Below are 11 crystals that contain gallium. The columns give their effective hole mass, mean nearest-neighbour distance and refractive index. These values come from PBEsol calculations in the unnamed plane-wave code.

```
crystal,structure,hole mass (mₑ),mean nearest-neighbour distance (Å),long-wavelength refractive index
Mg2GaAuS4,I-42m,1.993,2.35,2.516
LaGaO3,R-3c,1.280,2.06,2.259
Zn2GaPN4,I-4,0.999,1.79,2.360
AlGaAg2O4,P-3m1,0.909,1.99,2.486
GaPSe2S2,C2,0.622,2.15,2.623
AlGaInN3,Cc,0.452,1.94,2.456
Zn2GaAgS4,I-42m,0.448,2.32,2.605
Al7GaP8,Pm,0.415,2.36,2.941
Al4GaAsP4,R3m,0.322,2.37,3.000
Sc5GaN6,P-6m2,0.309,2.11,2.775
Ga5AsP4,Imm2,0.206,2.36,3.340
```

The refractive index mostly falls as the effective hole mass grows. A few crystals may break this pattern. Compare Mg2GaAuS4 with Zn2GaPN4. The effective hole mass is larger for Mg2GaAuS4, at 1.993 mₑ against 0.999 mₑ. The refractive index of Mg2GaAuS4, 2.516, is nevertheless higher than that of Zn2GaPN4, 2.360.